For 7 crystals of three elements, the bulk modulus, effective hole mass, mean nearest-neighbour distance and shear modulus were calculated with PBE, using the unnamed plane-wave code, and the results are collected in the following table.

| crystal | bulk modulus (GPa) | hole mass (mₑ) | mean nearest-neighbour distance (Å) | shear modulus (GPa) |
|---|---|---|---|---|
| Sc5InN6 (P2/m) | 192.00 | 0.443 | 2.2461 | 135 |
| ScInN2 (Fd-3m) | 179.19 | 0.643 | 2.2855 | 100 |
| TiZnO3 (C2/m) | 128.51 | 0.842 | 1.9413 | 73 |
| CsS2O6 (R-3m) | 121.41 | 0.843 | 1.8497 | 58 |
| Al2GaAs3 (Cmc2_1) | 65.16 | 0.210 | 2.4782 | 39 |
| MgZn2Se3 (Pmm2) | 52.16 | 0.311 | 2.5022 | 22 |
| In4Br3Cl (Cm) | 10.61 | 0.423 | 2.9990 | 6 |

Of the crystals listed, In4Br3Cl has the largest mean nearest-neighbour distance, at 2.9990 Å, and CsS2O6 the smallest mean nearest-neighbour distance, at 1.8497 Å. As a rule, though with some exceptions, the crystals with a larger effective hole mass are those with a smaller mean nearest-neighbour distance. One departure concerns In4Br3Cl and Al2GaAs3. With an effective hole mass of 0.423 mₑ, In4Br3Cl exceeds Al2GaAs3 (0.210 mₑ), while its mean nearest-neighbour distance, at 2.9990 Å, is larger than that of Al2GaAs3, at 2.4782 Å.